### Computed transverse speed of sound, elastic constant C44, entropy at 298 K and maximum zone-centre phonon frequency without LO shift across crystals of three elements

For 21 crystals of three elements, I calculated transverse speed of sound, elastic constant C44, entropy at 298 K and maximum zone-centre phonon frequency without LO shift with PET-OMAD-S in UPET, and the table collects them.

| crystal | structure | transverse speed of sound (km/s) | C44 (GPa) | entropy at 298 K (J/(K·mol of atoms)) | max. phonon at Γ, no LO shift (cm⁻¹) |
|---|---|---|---|---|---|
| YInAu2 | Heusler | 1.45 | 35.9 | 49.2 | 151.64 |
| YZnPb | half-Heusler | 1.22 | 8.6 | 46.7 | 172.48 |
| MgAgSn | half-Heusler | 1.72 | 23.9 | 39.8 | 196.37 |
| RuWGe2 | Heusler | 2.15 | 52.3 | 36.5 | 207.72 |
| NaAlGe | half-Heusler | 2.98 | 24.5 | 30.6 | 253.69 |
| MgZnTe2 | P3m1 | 1.82 | 12.8 | 40.5 | 261.30 |
| LiCoSe2 | R-3m | 2.34 | 20.6 | 30.7 | 268.92 |
| TiAlCu | P3m1 | 2.48 | 35.8 | 30.9 | 290.69 |
| NbAlRu2 | Heusler | 3.67 | 123.4 | 25.6 | 305.55 |
| Ga2SbP | I-42d | 2.70 | 50.1 | 32.9 | 348.82 |
| ZrSiS | P4/nmm | 4.08 | 78.5 | 23.2 | 357.98 |
| SrRu2P2 | I4/mmm | 2.93 | 40.6 | 28.3 | 379.92 |
| ZrNi2Si2 | I4/mmm | 3.20 | 90.0 | 25.1 | 491.99 |
| LiBeAs | P4/nmm | 3.16 | 35.1 | 22.7 | 557.68 |
| MgZn2O3 | P3m1 | 2.96 | 35.1 | 20.4 | 575.46 |
| ScGaN2 | P3m1 | 3.56 | 55.2 | 17.6 | 623.39 |
| TiWN2 | P-6m2 | 4.33 | 192.1 | 15.2 | 624.35 |
| Ti3CdC | Pm-3m | 3.93 | 81.1 | 24.3 | 646.60 |
| Al2BP3 | P3m1 | 4.54 | 45.9 | 18.9 | 698.65 |
| LiIO3 | P6_3 | 2.52 | 33.4 | 21.6 | 730.67 |
| BaHI | P4/nmm | 1.73 | 18.9 | 36.3 | 784.89 |

Al2BP3 has the highest transverse speed of sound here (4.54 km/s), and YZnPb the lowest (1.22 km/s). There is a tendency for transverse speed of sound and entropy at 298 K to move in opposite directions: where the transverse speed of sound is higher, the entropy at 298 K is usually lower.

NbAlRu2 goes against this: its transverse speed of sound is higher than that of MgZn2O3 (3.67 km/s against 2.96 km/s), yet its entropy at 298 K is higher, 25.6 J/(K·mol of atoms) against 20.4 J/(K·mol of atoms). The 3 crystals that contain zinc have a mean transverse speed of sound of 2.00 km/s, the others one of 2.97 km/s.